# Computed values of maximum gap near the Fermi level and distance to the site's neighbours: selenium-doped crystals

For each of 14 selenium-doped crystals, the table gives maximum gap near the Fermi level and distance to the site's neighbours. The values come from calculations with r2SCAN, carried out in VASP.

```
crystal     crystal structure                      defect  max. gap near the Fermi level (eV)  mean distance to neighbours (Å)
Ga2In2AsP3                R3m  Se-doped, cell of 32 atoms                               0.377                           2.6531
AlAgAs2P2                  C2  Se-doped, cell of 24 atoms                               0.479                           2.6856
Cd5Te4S                   R3m  Se-doped, cell of 30 atoms                               0.713                           2.6713
SrBi2O6                 P-31m  Se-doped, cell of 27 atoms                               0.716                           2.6373
ZnHgS2                     Cm  Se-doped, cell of 36 atoms                               0.864                           2.5329
Al2GaInP4                 R3m  Se-doped, cell of 32 atoms                               1.196                           2.5404
Ag3PS4                 Pmn2_1  Se-doped, cell of 32 atoms                               1.468                           2.2106
AlAgO2               P6_3/mmc  Se-doped, cell of 32 atoms                               1.553                           2.3698
CuI               zinc blende  Se-doped, cell of 32 atoms                               1.676                           2.3235
Al3AsP2                  P3m1  Se-doped, cell of 24 atoms                               1.730                           2.5238
CaH2CClO3                C2/m  Se-doped, cell of 32 atoms                               1.999                           2.2463
K2S              antifluorite  Se-doped, cell of 24 atoms                               2.695                           3.2781
BaBrF                  P4/nmm  Se-doped, cell of 24 atoms                               3.599                           3.4004
SrF2                 fluorite  Se-doped, cell of 24 atoms                               4.773                           2.7785
```

No clear relation between maximum gap near the Fermi level and distance to the site's neighbours is seen in this table. The maximum gap near the Fermi level is largest for Se-doped SrF2 (4.773 eV) and smallest for Se-doped Ga2In2AsP3 (0.377 eV).